# Crystals that contain silicon: calculated band gaps

For 6 crystals that contain silicon, the band gaps were calculated in VASP at the PBE+D3(BJ) level and are listed below. Before these calculations, all structures were relaxed using LDA. Mean atomic masses were derived from the formulas, not obtained from the calculations.

<table>
<tr><th>crystal</th><th>mean atomic mass (u)</th><th>band gap (eV)</th></tr>
<tr><td>GaSiGe2 (P-1)</td><td>60.77</td><td>0.0</td></tr>
<tr><td>LaSi (Pnma)</td><td>83.50</td><td>0.0</td></tr>
<tr><td>SiGe3C (Cm)</td><td>51.60</td><td>0.0</td></tr>
<tr><td>SiGe9 (R3m)</td><td>68.18</td><td>0.3</td></tr>
<tr><td>MgSiO3 (R-3)</td><td>20.08</td><td>6.5</td></tr>
<tr><td>MgSiO3 (Pnma)</td><td>20.08</td><td>6.1</td></tr>
</table>

Of the crystals in the table, 3 contain germanium. Their mean band gap is 0.1 eV, compared with 4.2 eV for the remainder. Band gap and mean atomic mass tend to move in opposite directions here, with some exceptions. One exception: SiGe9 has the larger band gap (0.3 eV against 0.0 eV for SiGe3C), yet its mean atomic mass (68.18 u) is higher than that of SiGe3C (51.60 u).